## A table of minimum direct gaps for crystals of space group I-4m2 that contain phosphorus

Using GPAW at the rSCAN level, the minimum direct gaps were worked out for 12 crystals of space group I-4m2 that contain phosphorus, as the table shows. The calculations started from structures that had already been relaxed with PBEsol. The column of mean atomic masses derived from the formulas, not from the calculations.

```
crystal    mean atomic mass (u)  minimum direct gap (eV)
Al2InAsP2                 50.94                      2.1
AlGa2P3                   43.23                      2.1
Al2GaAsP2                 43.43                      2.0
AlGa2AsP2                 50.55                      1.8
AlGa2As2P                 57.87                      1.8
AlIn2AsP2                 65.58                      1.4
Al2GaSbP2                 51.23                      1.3
AlGa2Sb2P                 73.49                      1.0
AlB2AsP2                  30.91                      0.9
Al2GaP2N                  33.27                      0.8
AlGa2PN2                  37.57                      0.8
In3As2P                   87.55                      0.4
```

There was no obvious pattern connecting the mean atomic mass to the minimum direct gap in this set.